The following surface energy and mean nearest-neighbour distance of 10 films that contain silver come from calculations I ran in the unnamed plane-wave code with PBEsol.

<table>
<tr><th>crystal</th><th>crystal structure</th><th>film</th><th>surface energy (J/m²)</th><th>mean nearest-neighbour distance (Å)</th></tr>
<tr><td>Li4InAg2Bi(11-20)</td><td>R3m</td><td>7.0 Å</td><td>0.69</td><td>2.701</td></tr>
<tr><td>Cu2AgSn(001)</td><td>Cmcm</td><td>6.6 Å</td><td>1.01</td><td>2.681</td></tr>
<tr><td>AgCl(110)</td><td>rock salt</td><td>3.9 Å</td><td>0.31</td><td>2.533</td></tr>
<tr><td>AgSbS(100)</td><td>Pnma</td><td>18.5 Å</td><td>0.27</td><td>2.451</td></tr>
<tr><td>BeAg2SnSe4(100)</td><td>I-4</td><td>11.8 Å</td><td>0.65</td><td>2.367</td></tr>
<tr><td>Ag3PSe4(100)</td><td>Pmn2_1</td><td>11.8 Å</td><td>0.28</td><td>2.356</td></tr>
<tr><td>Ag3AsS4(100)</td><td>Pmn2_1</td><td>7.7 Å</td><td>0.30</td><td>2.282</td></tr>
<tr><td>Ag2O(111)</td><td>Pn-3m</td><td>5.4 Å</td><td>0.62</td><td>2.046</td></tr>
<tr><td>CoAgO2(11-20)</td><td>R-3m</td><td>8.5 Å</td><td>1.54</td><td>1.909</td></tr>
<tr><td>Ag2GeO3(100)</td><td>Pmmn</td><td>9.1 Å</td><td>0.63</td><td>1.883</td></tr>
</table>

Li4InAg2Bi(11-20) has the largest mean nearest-neighbour distance in the table, at 2.701 Å, and Ag2GeO3(100) the smallest, at 1.883 Å. For these crystals, mean nearest-neighbour distance and surface energy appear unrelated.